### Debye temperature, longitudinal speed of sound and bulk modulus of crystals that contain tungsten

The table lists the Debye temperature, longitudinal speed of sound and bulk modulus of 14 crystals that contain tungsten, calculated with PET-OMat-S in UPET.

```
crystal,elastic Debye temperature (K),longitudinal speed of sound (km/s),bulk modulus (GPa)
W2MoC3 (P-6m2),658.76,7.311,366.0
TaW2MoP4 (Amm2),474.89,6.052,213.0
TaW2N3 (P-6m2),469.17,5.905,341.6
Co4WMo (F-43m),465.94,5.646,214.4
HfNb2WO8 (C2/m),457.80,6.462,210.1
Ta3WO8 (Pmmm),414.82,5.809,220.8
BeWO4 (F-43m),353.05,5.922,81.9
TiAlCoW (Pmmm),350.31,5.199,171.2
Ta2OsW (Heusler),341.14,4.855,266.1
TaNbWMo3 (Cmm2),340.21,5.274,234.2
Ta2Nb2WP5 (R-3m),329.99,5.128,163.3
NiW (Pmm2),313.95,4.792,243.8
TaNbW2 (P4mm),276.81,4.548,227.8
AgW3 (P2/m),264.87,4.367,228.4
```

For the majority of entries, a higher Debye temperature is accompanied by a higher longitudinal speed of sound. The tendency does not hold for Co4WMo relative to BeWO4: with 465.94 K against 353.05 K, Co4WMo has the higher Debye temperature, but its longitudinal speed of sound of 5.646 km/s is lower than that of BeWO4, 5.922 km/s.

Another exception is found in TaW2N3 relative to HfNb2WO8: the Debye temperature is higher for TaW2N3 (469.17 K versus 457.80 K), whereas the longitudinal speed of sound is lower for TaW2N3 (5.905 km/s versus 6.462 km/s). W2MoC3 has the highest Debye temperature in the table (658.76 K), and AgW3 the lowest Debye temperature (264.87 K). For the 4 crystals that contain molybdenum, the Debye temperature averages 484.95 K. The other crystals average 357.19 K.